The table lists the formation energy, maximum zone-centre phonon frequency without LO shift and density of states near the Fermi level of 9 crystals that contain germanium, calculated with PBE in GPAW.

\begin{tabular}{lrrr}
\hline
crystal & formation energy (eV/atom) & max. phonon at Γ, no LO shift (cm⁻¹) & DOS within 0.2 eV of the Fermi level (states/eV per atom) \\
\hline
Ge3C (P-4m2) & 0.5337 & 536.8 & 0.110 \\
ZnCo2Ge (Heusler) & -0.1205 & 237.5 & 0.692 \\
Si2GeSnC2 (P3m1) & 0.4079 & 755.6 & 0.130 \\
Ni2Ge3 (P-3m1) & -0.0796 & 190.1 & 0.547 \\
NiPdGe2 (Pmm2) & -0.2707 & 248.6 & 0.307 \\
CrGeTe2 (P-3m1) & -0.0123 & 168.8 & 0.360 \\
ZrTiGe2 (Cmmm) & -0.5239 & 262.0 & 0.491 \\
Ge3C (C2/m) & 0.4282 & 885.2 & 0.074 \\
WGe2 (I4/mmm) & 0.0618 & 263.3 & 0.299 \\
\hline
\end{tabular}

The maximum zone-centre phonon frequency without LO shift is highest for Ge3C (C2/m) (885.2 cm⁻¹) and lowest for CrGeTe2 (168.8 cm⁻¹). Where the maximum zone-centre phonon frequency without LO shift is higher, the density of states near the Fermi level is mostly lower. The tendency does not hold for ZnCo2Ge and CrGeTe2. Although the maximum zone-centre phonon frequency without LO shift of ZnCo2Ge, 237.5 cm⁻¹, is higher than that of CrGeTe2, 168.8 cm⁻¹, its density of states near the Fermi level of 0.692 states/eV per atom is higher than the 0.360 states/eV per atom of CrGeTe2. The mean maximum zone-centre phonon frequency without LO shift is 725.9 cm⁻¹ for the 3 crystals that contain carbon and 228.4 cm⁻¹ for the others.